The bulk modulus and volume per atom given here for 10 crystals of space group P-4m2 came from PBEsol calculations run in GPAW.

\begin{tabular}{lrr}
\hline
crystal & bulk modulus (GPa) & volume per atom (Å³) \\
\hline
MgCdTe2 & 39.2 & 33.58 \\
MgZnTe2 & 42.9 & 30.49 \\
GaInSb2 & 48.0 & 31.34 \\
Al2GaIn3Sb6 & 49.1 & 31.44 \\
In3AuP2Te2 & 58.4 & 28.75 \\
SiGe2Sn & 64.3 & 24.71 \\
Si3Ge & 87.8 & 20.76 \\
SnPbC2 & 117.0 & 16.98 \\
Co2NCl & 134.6 & 12.22 \\
GePbC2 & 138.8 & 14.77 \\
\hline
\end{tabular}

The largest volume per atom in the table belonged to MgCdTe2 (33.58 Å³), the smallest to Co2NCl (12.22 Å³). A higher bulk modulus tended to go with a smaller volume per atom in this table. Not every pair followed it. Al2GaIn3Sb6 had a higher bulk modulus than MgZnTe2 (49.1 GPa against 42.9 GPa), but a volume per atom of 31.44 Å³, which was larger than the 30.49 Å³ of MgZnTe2. The mean volume per atom was 30.94 Å³ for the 3 crystals that contain tellurium and 21.75 Å³ for the rest.